Calculations with PBE in VASP yield the distance to the site's neighbours and maximum atomic spin moment for 10 point defects in crystals that contain selenium. These values make up the table.

| crystal | crystal structure | defect | mean distance to neighbours (Å) | max. spin moment of an atom (μB) |
|---|---|---|---|---|
| MgSeO | R3 | N-doped, cell of 24 atoms | 2.042 | 0.2 |
| LiPSe2 | Cc | As-doped, +2.4% biaxial strain in the (100) plane, cell of 32 atoms | 2.349 | 0.2 |
| Cr2CuSe4 | spinel | Al-doped, cell of 28 atoms | 2.426 | 2.9 |
| MgZnSe2 | P-4m2 | 12.5% Fe | 2.467 | 3.3 |
| Al2SeS | – | Br-doped, sheet, cell of 36 atoms | 2.626 | 0.0 |
| BiSbSe3 | – | 14.3% Mn, sheet | 2.646 | 3.7 |
| SnSeS | – | 8.33% As, sheet | 2.728 | 0.1 |
| MnSe | rock salt | Ga-doped, cell of 28 atoms | 2.757 | 4.2 |
| SiSeS | – | Bi-doped, sheet, cell of 36 atoms | 2.859 | 0.2 |
| W2MoSe3S3 | – | 11.1% I, sheet | 2.887 | 0.6 |

Within this set, knowing the distance to the site's neighbours of a crystal says little about its maximum atomic spin moment.